## Computed volume per atom and degree of spin polarisation near the Fermi level for crystals that contain boron

Listed here are 9 crystals that contain boron with their volume per atom and degree of spin polarisation near the Fermi level, calculated with PBEsol in the unnamed plane-wave code.

```json
[
  {"crystal": "ScFeBC", "structure": "P4mm", "volume per atom (Å³)": 10.558, "degree of spin polarisation (%)": 49.76},
  {"crystal": "CoPtB", "structure": "Ima2", "volume per atom (Å³)": 10.361, "degree of spin polarisation (%)": 37.82},
  {"crystal": "CoPdB", "structure": "Ima2", "volume per atom (Å³)": 10.027, "degree of spin polarisation (%)": 43.76},
  {"crystal": "NbMnB2", "structure": "Amm2", "volume per atom (Å³)": 9.763, "degree of spin polarisation (%)": 36.90},
  {"crystal": "TaMnB2", "structure": "Amm2", "volume per atom (Å³)": 9.714, "degree of spin polarisation (%)": 35.37},
  {"crystal": "VBO3", "structure": "R-3c", "volume per atom (Å³)": 8.770, "degree of spin polarisation (%)": 100.00},
  {"crystal": "MnFe2NiB2", "structure": "Fmm2", "volume per atom (Å³)": 8.690, "degree of spin polarisation (%)": 9.71},
  {"crystal": "FeCo2NiB2", "structure": "Cm", "volume per atom (Å³)": 8.489, "degree of spin polarisation (%)": 45.56},
  {"crystal": "MnFeB2", "structure": "Pmn2_1", "volume per atom (Å³)": 7.905, "degree of spin polarisation (%)": 51.41}
]
```

No clear relation between the degree of spin polarisation near the Fermi level and the volume per atom is apparent in these data. The mean volume per atom is 8.911 Å³ over the 4 crystals that contain iron and 9.727 Å³ over the remaining ones. ScFeBC has the largest volume per atom, at 10.558 Å³, and MnFeB2 the smallest, at 7.905 Å³. Some of these crystals exist only on paper. The calculations do not show whether all of them can be made.